# Crystals of space group P-43m: density of states near the Fermi level and lattice parameter a

Table of density of states near the Fermi level and lattice parameter a for 7 crystals of space group P-43m. The calculations were done in CP2K with PBEsol. For the mean atomic mass, the formula is all we need, so it isn't a result of the calculations.

```
crystal   DOS within 0.2 eV of the Fermi level (states/eV per atom)  mean atomic mass (u)  a (Å)
Si7C                                                          0.051                  26.1   5.18
MgIn4P4O                                                      0.589                  62.3   5.92
Ge7C                                                          0.108                  65.1   5.48
Ga4Sb3P                                                       0.047                  84.4   5.99
Sn7C                                                          0.375                 105.4   6.27
Ta4Ge3C                                                       0.578                 119.2   5.52
GaIn3Bi4                                                      0.114                 156.3   6.68
```

In this table, mean atomic mass and density of states near the Fermi level don't show any clear relation. Of all crystals in the table, MgIn4P4O has the highest density of states near the Fermi level (0.589 states/eV per atom) and Ga4Sb3P the lowest density of states near the Fermi level (0.047 states/eV per atom). In the series Si7C 0.051 states/eV per atom, Ge7C 0.108 states/eV per atom, Sn7C 0.375 states/eV per atom, one element moves down its group and the density of states near the Fermi level increases at every step.